# Table of maximum zone-centre phonon frequency without LO shift and density for crystals of three elements

The table lists the maximum zone-centre phonon frequency without LO shift and density of 7 crystals of three elements, calculated with MACE-MPA-0+D3(BJ) in MACE 0.3.16.

```
crystal,"max. phonon at Γ, no LO shift (cm⁻¹)",density (g/cm³)
In2Se2S (P3m1),263.1,5.600
SbAsP2 (P1),275.3,5.007
B3PN2 (Amm2),1554.5,2.330
ZnSn7O8 (I4mm),457.4,6.005
ZnCd3Cl8 (C2/m),241.5,3.964
YGaN2 (I4_1/amd),576.6,6.289
YAlN2 (I4_1/amd),635.2,5.085
```

Of the crystals in the table, B3PN2 has the highest maximum zone-centre phonon frequency without LO shift (1554.5 cm⁻¹) and ZnCd3Cl8 has the lowest maximum zone-centre phonon frequency without LO shift (241.5 cm⁻¹). Comparing the density with the maximum zone-centre phonon frequency without LO shift, no clear pattern appears in these data.